# Computed minimum direct gap and electron affinity of selected films that contain silver

We calculated the minimum direct gap and electron affinity of 9 films that contain silver with PBE, using CP2K 2026.2. The results are collected in the table. We took the crystal structures from an earlier relaxation with PBEsol.

| crystal | crystal structure | film | minimum direct gap (eV) | electron affinity (eV) |
|---|---|---|---|---|
| Na3Ag2Cl5(010) | Immm | 11.0 Å | 2.16 | 3.019 |
| ScAgS2(11-20) | R3m | 3.7 Å | 2.11 | 3.904 |
| GaAgTe2(110) | I-42d | 4.4 Å | 1.85 | 3.395 |
| AlAgS2(11-20) | P3m1 | 8.7 Å | 1.46 | 4.445 |
| AgBiS2(11-20) | R-3m | 4.0 Å | 1.45 | 3.361 |
| Ag2GeS3(010) | Cmc2_1 | 10.4 Å | 1.03 | 4.649 |
| Ag2CO3(001) | P2_1/m | 14.8 Å | 0.91 | 5.374 |
| AgSbTe2(11-20) | R-3m | 4.3 Å | 0.76 | 3.545 |
| GaAgO2(11-20) | P3m1 | 9.4 Å | 0.42 | 5.611 |

The largest electron affinity in the table belongs to GaAgO2(11-20), at 5.611 eV. The smallest belongs to Na3Ag2Cl5(010), at 3.019 eV. On the whole, a larger electron affinity goes together with a smaller minimum direct gap in this table. The tendency does not hold for ScAgS2(11-20) and AgBiS2(11-20). With 3.904 eV against 3.361 eV, ScAgS2(11-20) has the larger electron affinity, but with 2.11 eV against 1.45 eV, its minimum direct gap is larger.